For 17 crystals that contain carbon, the band gaps were calculated with G0W0@PBEsol in VASP 6.6.1, and the table gathers the results. The atomic positions and cell shapes were taken from PBE relaxations done beforehand. One column stands apart: the mean atomic mass follows from the composition, not from the calculations.

<table>
<tr><th>crystal</th><th>mean atomic mass (u)</th><th>band gap (eV)</th></tr>
<tr><td>LiC (Immm)</td><td>9</td><td>5.410</td></tr>
<tr><td>MgCO3 (R-3c)</td><td>17</td><td>8.227</td></tr>
<tr><td>Si2CO6 (C2)</td><td>18</td><td>8.874</td></tr>
<tr><td>GeC7 (P-43m)</td><td>20</td><td>3.514</td></tr>
<tr><td>SiC (zinc blende)</td><td>20</td><td>2.241</td></tr>
<tr><td>SiC (P3m1)</td><td>20</td><td>2.637</td></tr>
<tr><td>SiC (wurtzite)</td><td>20</td><td>3.171</td></tr>
<tr><td>Si3SnC4 (P3m1)</td><td>31</td><td>1.742</td></tr>
<tr><td>CdCO3 (R-3c)</td><td>34</td><td>4.578</td></tr>
<tr><td>Si5PbC6 (P3m1)</td><td>35</td><td>0.883</td></tr>
<tr><td>GeC (wurtzite)</td><td>42</td><td>3.112</td></tr>
<tr><td>HfSiC2 (P6_3mc)</td><td>58</td><td>1.477</td></tr>
<tr><td>SiPbC2 (P6_3mc)</td><td>65</td><td>0.735</td></tr>
<tr><td>SnC (P6_3mc)</td><td>65</td><td>1.150</td></tr>
<tr><td>SnC (zinc blende)</td><td>65</td><td>1.085</td></tr>
<tr><td>SiGePb2C4 (P3m1)</td><td>70</td><td>0.820</td></tr>
<tr><td>NbTlC2 (P6_3mc)</td><td>80</td><td>0.386</td></tr>
</table>

Across the table, band gaps run from 0.386 eV for NbTlC2 to 8.874 eV for Si2CO6. As a rule, though not without exceptions, the band gap is smaller where the mean atomic mass is higher. The rule does not hold for every pair. CdCO3 has a higher mean atomic mass than SiC (zinc blende) (34 u against 20 u), yet a larger band gap (4.578 eV against 2.241 eV). Those that contain oxygen, 3 in all, reach a mean band gap of 7.226 eV, while the remaining crystals average 2.026 eV.